Crystals that contain nitrogen, calculated mean nearest-neighbour distance and minimum direct gap

Calculated with r2SCAN in VASP 6.6.1: mean nearest-neighbour distance and minimum direct gap for 9 crystals that contain nitrogen. Mean atomic mass is taken from the formula alone.

```
crystal      structure  mean nearest-neighbour distance (Å)  minimum direct gap (eV)  mean atomic mass (u)
MgCd2C3N6         C2/m                                 1.50                      3.0                  30.8
Sc3Al2GaN6        Amm2                                 1.97                      2.2                  28.5
Sc5Al3N8          P3m1                                 2.04                      2.3                  26.1
Y2Sc3Al3N8          Cm                                 2.07                      1.6                  31.6
Mg2Ge2N3Cl3         R3                                 2.10                      2.2                  34.2
Li5GaTeN2       P4/mmm                                 2.11                      1.0                  28.9
Li6I3N            I4/m                                 2.23                      3.2                  43.6
Sc4InN5           R-3m                                 2.26                      1.8                  36.5
YScInN3             Pm                                 2.32                      1.7                  48.5
```

YScInN3 has the largest mean nearest-neighbour distance at 2.32 Å. MgCd2C3N6 has the smallest mean nearest-neighbour distance at 1.50 Å. A larger mean nearest-neighbour distance generally goes with a higher mean atomic mass here, though not in every case. One exception: the mean nearest-neighbour distance of Sc5Al3N8 is larger than that of MgCd2C3N6, 2.04 Å against 1.50 Å, yet its mean atomic mass, 26.1 u, is lower than 30.8 u.